The table lists the net spin moment per atom and density of 8 crystals that contain oxygen. All values were calculated with AM05 in VASP 6.6.1.

```
crystal,net moment per atom (μB),density (g/cm³)
VO2 (fluorite),0.3,5.317
SrTiFe2O6 (R32),0.6,5.434
VCuO2 (P6_3/mmc),0.1,6.127
LaMnPO (P4/nmm),0.3,6.149
LaCrO3 (cubic perovskite),0.6,6.934
NiO (R-3m),0.0,7.123
La2MnCoO6 (R-3),0.6,7.154
ScFeBi2O6 (R3),0.5,7.819
```

We see no clear link between the net spin moment per atom and the density here. We split the table into two groups. The 3 crystals that contain lanthanum have a mean net spin moment per atom of 0.5 μB. The others average 0.3 μB.